# Crystals that contain niobium and their calculated maximum zone-centre phonon frequencies without LO shift

For 18 crystals that contain niobium, the maximum zone-centre phonon frequencies without LO shift listed here were obtained from calculations with PET-OMat-S, carried out in UPET. The values of mean atomic mass are taken from the formula of each crystal and were not calculated.

```
crystal       structure  max. phonon at Γ, no LO shift (cm⁻¹)  mean atomic mass (u)
Ta2NbVO10            Pm                                   972                  47.6
TaNb2PdSi4           Pm                                   370                  73.2
ZrNb2SiO8          Pmm2                                   669                  36.1
ZrTa2NbSi4         Pmmm                                   381                  82.3
Li2TaNbO6          P4/m                                   865                  38.4
TiNbSi3Ge            C2                                   388                  49.6
NbMo3O8            P2/m                                   665                  42.4
Nb5Mn5Si6          P31m                                   414                  56.7
NbCoNiRu           Pmmm                                   246                  77.9
NbAlRhMo           P4mm                                   314                  79.7
Zr2NbGe6           C222                                   245                  79.0
Ta3NbIr8           P3m1                                   283                 181.1
TaNbMo2            Pmmm                                   246                 116.4
Ta3Nb2VN6            Pm                                   647                  72.0
LiNbFeO4           Imma                                   654                  31.4
ZrNbH4             R-3m                                  1342                  31.4
Nb3V               Pmma                                   234                  82.4
Hf2Ti3Nb3Si8       Pmm2                                   391                  62.7
```

The highest maximum zone-centre phonon frequency without LO shift in the table belongs to ZrNbH4 (1342 cm⁻¹). The lowest is that of Nb3V (234 cm⁻¹). A tendency is apparent: the mean atomic mass is mostly lower in those crystals where the maximum zone-centre phonon frequency without LO shift is higher. Compare Ta2NbVO10 and LiNbFeO4: the maximum zone-centre phonon frequency without LO shift is higher for Ta2NbVO10 (972 cm⁻¹ against 654 cm⁻¹), whereas the mean atomic mass of Ta2NbVO10 is higher (47.6 u against 31.4 u). This does not follow the tendency. A further exception is found in ZrTa2NbSi4 and NbCoNiRu: ZrTa2NbSi4 has the higher maximum zone-centre phonon frequency without LO shift (381 cm⁻¹ against 246 cm⁻¹), yet its mean atomic mass (82.3 u) is higher than that of NbCoNiRu (77.9 u).